**Crystals with the cubic perovskite structure: lattice parameter a and minimum optical phonon frequency**

For 16 crystals with the cubic perovskite structure, the lattice parameter a and minimum optical phonon frequency were calculated with MACE-MPA-0 using MACE, and the results are given below.

| crystal | a (Å) | min. optical phonon at Γ (cm⁻¹) |
|---|---|---|
| SrSiO3 | 3.692 | 241.2 |
| BaZrO3 | 4.256 | 93.3 |
| NiHgF3 | 4.071 | 49.1 |
| CsHgCl3 | 5.406 | 37.2 |
| LaGaO3 | 3.912 | 36.8 |
| CsCaBr3 | 5.772 | 31.5 |
| KPbCl3 | 5.704 | -53.1 |
| SrZrO3 | 4.196 | -81.7 |
| SrGeS3 | 4.815 | -109.4 |
| PbZrO3 | 4.207 | -131.2 |
| CaZrO3 | 4.161 | -162.3 |
| LuGaO3 | 3.799 | -178.7 |
| ZrCdO3 | 4.154 | -182.3 |
| CaOsS3 | 4.707 | -204.8 |
| KNbO3 | 4.057 | -217.9 |
| BaTiO3 | 4.031 | -234.1 |

Of all entries, CsCaBr3 has the largest lattice parameter a (5.772 Å) and SrSiO3 the smallest (3.692 Å). Here the lattice parameter a shows no consistent relation to the minimum optical phonon frequency. The lattice parameter a increases steadily in the series CaZrO3 4.161 Å, SrZrO3 4.196 Å, BaZrO3 4.256 Å. The mean lattice parameter a is 4.046 Å for the 10 crystals that contain oxygen and 5.079 Å for the others. Although their minimum optical phonon frequencies are close (37.2 cm⁻¹ for CsHgCl3, 36.8 cm⁻¹ for LaGaO3), the lattice parameter a of CsHgCl3 is 5.406 Å and that of LaGaO3 is 3.912 Å. Negative entries in the phonon table denote imaginary frequencies, which show that the structure is not stable in this form.